This table contains 15 crystals of space group Pm with their mean nearest-neighbour distance, shear modulus, bulk modulus and formation energy, calculated with PET-OMAD-S in UPET.

```
crystal        mean nearest-neighbour distance (Å)  shear modulus (GPa)  bulk modulus (GPa)  formation energy (eV/atom)
TaW3Mo2B2P2                                  2.317                   96              263.76                      -0.356
Hf6CN3                                       2.245                  110              188.37                      -1.445
AlGaIn5BP8                                   2.331                   35               72.98                      -0.169
Zr2HfIn3C6                                   2.315                   81              173.37                       0.378
Ga3In5Sb5P3                                  2.560                   23               50.58                      -0.100
Zr3Si5Ge4C4                                  2.104                   49              121.21                      -0.082
Mg5Zn5AgAu                                   2.748                   23               55.85                      -0.027
Mg3CdTe2Se2                                  2.631                   11               40.59                      -0.851
ScAl2InN4                                    1.944                   72              160.56                      -1.136
Zn2Pb2TeSe3                                  2.571                   16               40.53                      -0.458
Ga5InAs4N2                                   2.196                   43               82.39                      -0.151
Si4GeSn3                                     2.453                   29               60.66                       0.111
Hf2Ta3V3C8                                   2.121                  167              265.68                      -0.663
Zn7CdTeSe3S4                                 2.383                   26               63.76                      -0.660
Al4Ga3In3Sb10                                2.679                   25               47.04                      -0.097
```

Bulk modulus and shear modulus tend to rise together across the table. One exception: bulk modulus is 55.85 GPa for Mg5Zn5AgAu and 47.04 GPa for Al4Ga3In3Sb10, while shear modulus is 23 GPa for Mg5Zn5AgAu and 25 GPa for Al4Ga3In3Sb10, so the shear modulus of Mg5Zn5AgAu is lower despite its higher bulk modulus. The highest shear modulus in the table is that of Hf2Ta3V3C8 (167 GPa), the lowest that of Mg3CdTe2Se2 (11 GPa). Mean shear modulus: 119 GPa for the 3 crystals that contain hafnium, 37 GPa for the rest.